# Maximum atomic spin moment and density of states near the Fermi level of crystals of three elements

I ran LDA calculations in GPAW for 7 crystals of three elements. The table gives their maximum atomic spin moment and density of states near the Fermi level. The crystal structures had been relaxed beforehand with PBE, a different method from the one used here.

| crystal | max. spin moment of an atom (μB) | DOS within 0.2 eV of the Fermi level (states/eV per atom) |
|---|---|---|
| TaVS5 (Pm) | 0.0 | 0.666 |
| TaVSe5 (I4mm) | 0.0 | 0.709 |
| Zr2CrB2 (P4/mbm) | 0.2 | 0.736 |
| Co5Si3Ge2 (P4/mmm) | 0.5 | 0.831 |
| Al2Cu3Ru3 (R-3m) | 0.8 | 0.944 |
| CoPdGe (P-62m) | 0.5 | 1.036 |
| Fe2CoPd (P2/m) | 2.6 | 1.061 |

Crystals with a higher density of states near the Fermi level mostly have a larger maximum atomic spin moment as well. It is a tendency, not a strict rule. Compare CoPdGe with Al2Cu3Ru3. CoPdGe has the higher density of states near the Fermi level of the two, 1.036 states/eV per atom against 0.944 states/eV per atom. Its maximum atomic spin moment is still smaller, 0.5 μB against 0.8 μB. For the 3 crystals that contain cobalt, I get a mean maximum atomic spin moment of 1.2 μB. The remaining ones give 0.2 μB.